## Values of mean nearest-neighbour distance and band gap calculated for sheets that contain selenium

For 8 sheets that contain selenium, the mean nearest-neighbour distance and band gap given below were calculated with LDA in GPAW.

<table>
<tr><th>crystal</th><th>form</th><th>mean nearest-neighbour distance (Å)</th><th>band gap (eV)</th></tr>
<tr><td>TiSnSe2S2</td><td>single layer</td><td>2.477</td><td>0.00</td></tr>
<tr><td>MoSe2</td><td>4 layers</td><td>2.500</td><td>0.84</td></tr>
<tr><td>HfSnSeS3</td><td>single layer</td><td>2.536</td><td>0.00</td></tr>
<tr><td>In4TeSeS2</td><td>single layer</td><td>2.549</td><td>1.33</td></tr>
<tr><td>TaSe2</td><td>2 layers</td><td>2.567</td><td>0.00</td></tr>
<tr><td>WTeSe</td><td>turned 180°, Se over Te</td><td>2.573</td><td>0.90</td></tr>
<tr><td>Hf4Te3SeS4</td><td>single layer</td><td>2.596</td><td>0.00</td></tr>
<tr><td>InSnBiSe4</td><td>single layer</td><td>2.805</td><td>0.58</td></tr>
</table>

TaSe2 and WTeSe have nearly the same mean nearest-neighbour distance, 2.567 Å and 2.573 Å, but clearly different values of band gap, 0.00 eV and 0.90 eV. Between the mean nearest-neighbour distance and the band gap of these crystals there is no clear connection. The 3 crystals that contain tellurium have a mean band gap of 0.74 eV, the others one of 0.28 eV.